### Calculated defect formation energy and outward shift of the neighbours of point defects in crystals that contain tellurium

We calculate the defect formation energy and outward shift of the neighbours of 11 point defects in crystals that contain tellurium with rVV10, using the unnamed code, and collect the results in the table below.

| crystal | crystal structure | defect | defect formation energy (eV) | mean outward shift of neighbours (Å) |
|---|---|---|---|---|
| WMoTeSe3 | Cm | Te-on-Mo antisite (next to 5 Se and 1 Te), cell of 24 atoms | 4.66 | 0.228 |
| GeBiSbTe4 | R-3m | Te-on-Ge antisite (site 1 of 2), cell of 42 atoms | 0.97 | 0.113 |
| Pb2Bi2Te5 | P-3m1 | Te-on-Bi antisite, cell of 36 atoms | 1.03 | 0.099 |
| Zr3Te2Se4 | P3m1 | Te vacancy (site 1 of 2), cell of 35 atoms | 2.77 | 0.068 |
| GeSb4Te7 | P-3m1 | Te-on-Sb antisite (site 2 of 2), cell of 36 atoms | 0.98 | 0.032 |
| SnBiSbTe4 | R-3m | Te-on-Sn antisite, cell of 42 atoms | 1.36 | 0.018 |
| Ge2As2Te5 | P-3m1 | Te vacancy (next to 3 As), cell of 35 atoms | 1.62 | −0.028 |
| Mo2TeS3 | P3m1 | S vacancy (site 1 of 3), cell of 23 atoms | 3.22 | −0.031 |
| CrSiTe3 | R-3 | Si-on-Te antisite, cell of 30 atoms | 1.87 | −0.056 |
| HfTiGe2Te8 | Cm | Ge vacancy (next to 3 Te and 1 Ti), cell of 35 atoms | 1.26 | −0.072 |
| GeBi2Sb2Te7 | P3m1 | Bi vacancy (site 1 of 2), cell of 47 atoms | 2.19 | −0.109 |

Knowing the defect formation energy of a crystal here tells you little about its outward shift of the neighbours. The mean defect formation energy is 1.40 eV for the 5 crystals that contain germanium and 2.49 eV for the rest. The defect energies assume neutral defects and atoms exchanged with the pure elements.